Outward shift of the neighbours and maximum shift of a host atom of point defects in crystals that contain scandium

The table below gives the outward shift of the neighbours and maximum shift of a host atom for 13 point defects in crystals that contain scandium, all of them calculated with PBEsol in VASP 6.6.1.

```
crystal      crystal structure                                             defect  mean outward shift of neighbours (Å)  max. shift of a host atom (Å)
MgSc2Ga2                P4/mbm                Mg-on-Sc antisite, cell of 30 atoms                                  0.02                           0.04
CuScO2                    R-3m                        O vacancy, cell of 27 atoms                                 -0.32                           0.32
ScAlN2                  P4/mmm                Sc-on-Al antisite, cell of 32 atoms                                  0.08                           0.09
ScGaN2                    R-3m                        N vacancy, cell of 27 atoms                                  0.05                           0.06
Y2Sc5N7                   R-3m         Sc vacancy (site 3 of 3), cell of 41 atoms                                  0.17                           0.17
ScInN2                    Pmm2  In-on-Sc antisite (site 3 of 3), cell of 24 atoms                                  0.04                           0.06
YSc3InN5                    Cm         Sc vacancy (site 1 of 3), cell of 29 atoms                                  0.18                           0.24
Sc2ZrAs2Se2               Pmmm         As vacancy (6-fold site), cell of 27 atoms                                  0.03                           0.08
ScInO3                P6_3/mmc          O vacancy (3-fold site), cell of 29 atoms                                  0.00                           0.04
ScGeSbTe4                    –         Te-on-Sc antisite, sheet, cell of 28 atoms                                 -0.02                           1.15
YScInN3                   P3m1                 Sc-on-Y antisite, cell of 24 atoms                                 -0.06                           0.07
Sc2CS                      R3m                        C vacancy, cell of 27 atoms                                  0.14                           0.20
Cs2ScAgCl6               Fm-3m                       Cs vacancy, cell of 29 atoms                                  0.07                           0.11
```

Knowing the maximum shift of a host atom of a crystal here gives no clear indication of its outward shift of the neighbours.